Crystals that contain gallium: formation energy, elastic constant C12 and mean nearest-neighbour distance

Below are formation energy, elastic constant C12 and mean nearest-neighbour distance for 6 crystals that contain gallium. The values come from RPBE calculations run in SIESTA.

```
crystal      structure  formation energy (eV/atom)  C12 (GPa)  mean nearest-neighbour distance (Å)
ScGaCu2O4        P-3m1                       -1.78      62.35                                1.942
GaInCu2O4        P-3m1                       -1.11      65.57                                1.959
AlGaInP3          P3m1                       -0.41      39.22                                2.432
Sc3GaC           Pm-3m                       -0.71      34.56                                2.448
GaAs       zinc blende                       -0.38      41.37                                2.537
Li3GaIn            R3m                       -0.29      11.68                                2.797
```

- Of all entries, GaInCu2O4 shows the highest elastic constant C12 (65.57 GPa) and Li3GaIn the lowest (11.68 GPa).
- Sorting by elastic constant C12 brings out an inverse trend. A higher elastic constant C12 generally means a smaller mean nearest-neighbour distance.
- The tendency does not always hold. For GaInCu2O4, the elastic constant C12 is higher than for ScGaCu2O4 (65.57 GPa against 62.35 GPa), and still its mean nearest-neighbour distance is larger (1.959 Å against 1.942 Å).